Calculations with PET-OMat-S in UPET 0.3.1 gave the surface energy and mean nearest-neighbour distance shown here for 11 films that contain carbon.

| crystal | crystal structure | film | surface energy (J/m²) | mean nearest-neighbour distance (Å) |
|---|---|---|---|---|
| Nb2Cr2CN(010) | P2_1/m | 6.1 Å | 2.678 | 2.0143 |
| Si3PbC4(11-20) | P3m1 | 4.8 Å | 1.607 | 1.8543 |
| Ge3C(11-20) | P-6m2 | 7.3 Å | 0.013 | 2.1279 |
| K2PdC2(11-20) | P-3m1 | 5.2 Å | 0.240 | 2.0344 |
| TaC(10-10) | P6_3mc | 14.7 Å | 1.807 | 2.0635 |
| TaNbC2(11-20) | R-3m | 9.5 Å | 2.813 | 2.1738 |
| Nb2CS(11-20) | P6_3/mmc | 4.9 Å | 1.814 | 2.2435 |
| Nb2VCN2(001) | I4/mmm | 13.4 Å | 0.258 | 2.1058 |
| Si6GeC(010) | Cm | 3.7 Å | 0.994 | 2.0640 |
| WSiC2(11-20) | P6_3mc | 7.8 Å | 1.942 | 1.8982 |
| YCoC2(010) | Amm2 | 11.3 Å | 2.284 | 1.8090 |

The data give no consistent trend of surface energy with mean nearest-neighbour distance.